Maximum atomic spin moment and maximum gap near the Fermi level of point defects in crystals that contain oxygen

Calculations with LAK in VASP give the maximum atomic spin moment and maximum gap near the Fermi level of the 17 point defects in crystals that contain oxygen listed in the table below. The geometry of each crystal comes from an earlier relaxation with PBE, which is a different method from the one used here.

| crystal | crystal structure | defect | max. spin moment of an atom (μB) | max. gap near the Fermi level (eV) |
|---|---|---|---|---|
| KNaSb2O6 | R3 | Na vacancy, cell of 39 atoms | 0.067 | 3.233 |
| KLiTa2O6 | Pmm2 | Ta vacancy, cell of 29 atoms | 0.450 | 2.104 |
| LuAlO3 | Cm | Al vacancy (4-fold site), cell of 29 atoms | 0.635 | 2.767 |
| Mg2Zn3CdO6 | P3m1 | N-doped, cell of 36 atoms | 0.539 | 0.957 |
| Sr3Ti2O7 | I4/mmm | Sr vacancy (12-fold site), cell of 23 atoms | 0.413 | 2.149 |
| ScBO3 | R-3c | 16.7% N | 0.587 | 1.849 |
| Y2O3 | R-3c | Hg-doped, cell of 30 atoms | 0.133 | 3.155 |
| MgO | rock salt | Mg vacancy, cell of 53 atoms | 0.187 | 5.459 |
| MgZnO2 | R-3m | Zn vacancy, −1.6% biaxial strain in the (0001) plane, cell of 27 atoms | 0.148 | 3.714 |
| Al2O3 | R-3c | Pb-doped, cell of 40 atoms | 0.232 | 3.393 |
| Sr2TaAlO6 | Fm-3m | Sr-on-Ta antisite, cell of 40 atoms | 0.284 | 4.066 |
| Ca2WMoO8 | C2 | 12.5% N | 0.552 | 1.808 |
| CrInH2O4 | Pm | H interstitial, cell of 33 atoms | 3.250 | 2.259 |
| LaNbO4 | I4_1/a | Sn-doped, cell of 24 atoms | 0.119 | 4.519 |
| CeO2 | fluorite | O vacancy, cell of 23 atoms | 0.301 | 2.245 |
| LiPbIO | C2/m | I interstitial, cell of 25 atoms | 0.300 | 1.845 |
| Li2TaNbO6 | R3 | Hg-doped, cell of 40 atoms | 0.228 | 3.374 |

The maximum atomic spin moment spans a range from 0.067 μB for the Na vacancy in KNaSb2O6 up to 3.250 μB for the H interstitial in CrInH2O4. Crystals with a larger maximum atomic spin moment tend to have a smaller maximum gap near the Fermi level, though the rule is not without exceptions. One departure from the rule is found in the Al vacancy in LuAlO3, whose maximum atomic spin moment of 0.635 μB is larger than the 0.300 μB of the I interstitial in LiPbIO, while its maximum gap near the Fermi level of 2.767 eV is larger than the 1.845 eV of the I interstitial in LiPbIO.